### Results for films with (0001) faces: surface energy and density of states near the Fermi level

Here we look at 16 films with (0001) faces. For each one the table gives surface energy and density of states near the Fermi level, calculated with PBEsol using Quantum ESPRESSO.

| crystal | crystal structure | film | surface energy (J/m²) | DOS within 0.2 eV of the Fermi level (states/eV per atom) |
|---|---|---|---|---|
| ReW4(0001) | R-3m | 13.6 Å | 3.838 | 0.56 |
| ReW3(0001) | R-3m | 5.4 Å | 3.672 | 0.84 |
| WMo3(0001) | R-3m | 3.6 Å | 3.478 | 1.47 |
| TaMo4(0001) | R-3m | 9.1 Å | 3.226 | 0.79 |
| Ta2Co9Mo(0001) | R-3m | 6.1 Å | 3.142 | 1.50 |
| Co2Ni(0001) | CdI2 type | 18.0 Å | 2.709 | 1.08 |
| TaSiGe(0001) | P3_212 | 11.1 Å | 2.308 | 0.68 |
| LiFe6Ge4(0001) | R-3m | 6.4 Å | 1.761 | 0.74 |
| In3Ni2(0001) | P-3m1 | 15.9 Å | 1.228 | 0.36 |
| Ag(0001) | hcp | 14.1 Å | 1.023 | 0.29 |
| MgNi4S6(0001) | R-3 | 16.0 Å | 0.997 | 0.69 |
| Au(0001) | P6_3/mmc | 7.2 Å | 0.991 | 0.32 |
| Ge(0001) | hcp | 12.5 Å | 0.607 | 0.54 |
| Zn(0001) | hcp | 20.9 Å | 0.478 | 0.19 |
| In(0001) | P6_3/mmc | 8.1 Å | 0.394 | 0.51 |
| Cd(0001) | hcp | 5.6 Å | 0.376 | 0.32 |

For the surface energy, the two ends of the range are ReW4(0001) and Cd(0001). ReW4(0001) sits at the top with 3.838 J/m², and Cd(0001) sits at the bottom with 0.376 J/m². Sorting the rows by density of states near the Fermi level reveals a pattern. Crystals whose density of states near the Fermi level is higher tend to have a surface energy that is higher, though not in every case.

The tendency does not hold everywhere. Take Co2Ni(0001) and ReW4(0001). The density of states near the Fermi level of Co2Ni(0001) is 1.08 states/eV per atom and that of ReW4(0001) is 0.56 states/eV per atom, so Co2Ni(0001) has the higher density of states near the Fermi level. Even so, the surface energy of Co2Ni(0001) is lower than that of ReW4(0001), 2.709 J/m² compared with 3.838 J/m². The same kind of exception appears for In(0001) and Ag(0001). Although In(0001) has the higher density of states near the Fermi level of the two (0.51 states/eV per atom against 0.29 states/eV per atom), its surface energy of 0.394 J/m² is lower than that of Ag(0001), which is 1.023 J/m². The 3 crystals that contain tungsten have a mean surface energy of 3.663 J/m². For the rest, the mean is 1.480 J/m².